## Electron affinity, ionisation energy and minimum direct gap across films with (100) faces

For this table we took 15 films with (100) faces and ran PBE calculations in VASP 6.6.1 to get their electron affinity, ionisation energy and minimum direct gap. The geometries came from an earlier relaxation with PBEsol.

\begin{tabular}{lrrrrr}
\hline
crystal & crystal structure & film & electron affinity (eV) & ionisation energy (eV) & minimum direct gap (eV) \\
\hline
Si5Sn(100) & I-4m2 & 7.9 Å, H-capped & 3.653 & 4.49 & 0.8 \\
CsRbO2(100) & Imm2 & 10.5 Å & 1.085 & 1.97 & 0.9 \\
Si3Ge(100) & Fmm2 & 7.8 Å, H-capped & 3.524 & 4.81 & 1.4 \\
Cd3Te2Se(100) & Imm2 & 9.0 Å & 3.910 & 5.38 & 1.5 \\
CuAgS(100) & Cmcm & 5.9 Å & 3.712 & 5.40 & 1.7 \\
BaBiBrO2(100) & I4mm & 6.1 Å & 3.086 & 4.67 & 1.7 \\
Sc2GeS4(100) & I-4m2 & 5.2 Å & 3.954 & 4.96 & 1.8 \\
HgSO4(100) & Pmn2\_1 & 13.1 Å & 5.947 & 7.54 & 2.0 \\
MgSiN2(100) & Pna2\_1 & 13.2 Å & 2.522 & 4.78 & 2.3 \\
PbBr2(100) & rutile & 17.6 Å & 3.942 & 6.54 & 2.8 \\
HfTiO4(100) & C2/m & 5.0 Å & 3.232 & 5.93 & 2.9 \\
MgGeO3(100) & C2/m & 12.4 Å & 4.914 & 7.88 & 3.1 \\
Mg3H2Br2Cl2(100) & – & 7 Å, Br at the surface & 3.020 & 7.25 & 4.3 \\
Mg3H2Cl2F2(100) & – & 7 Å, F at the surface & 1.981 & 6.69 & 4.7 \\
SiO2(100) & rutile & 12.6 Å & 3.845 & 8.56 & 4.7 \\
\hline
\end{tabular}

Among the 4 crystals that contain magnesium, the average minimum direct gap was 3.6 eV, against 2.0 eV among all the others. When we lined up ionisation energy against minimum direct gap, the crystals with a higher ionisation energy mostly had a larger minimum direct gap too, though not in every case. Take CuAgS(100) and MgSiN2(100). CuAgS(100) had a higher ionisation energy (5.40 eV vs. 4.78 eV) but a smaller minimum direct gap (1.7 eV vs. 2.3 eV), which went against the trend. Another case like that was HgSO4(100) versus HfTiO4(100). The ionisation energy of HgSO4(100) came out at 7.54 eV and that of HfTiO4(100) at 5.93 eV, so HgSO4(100) was ahead there, but the minimum direct gap of HgSO4(100) was smaller at 2.0 eV, compared with 2.9 eV for HfTiO4(100).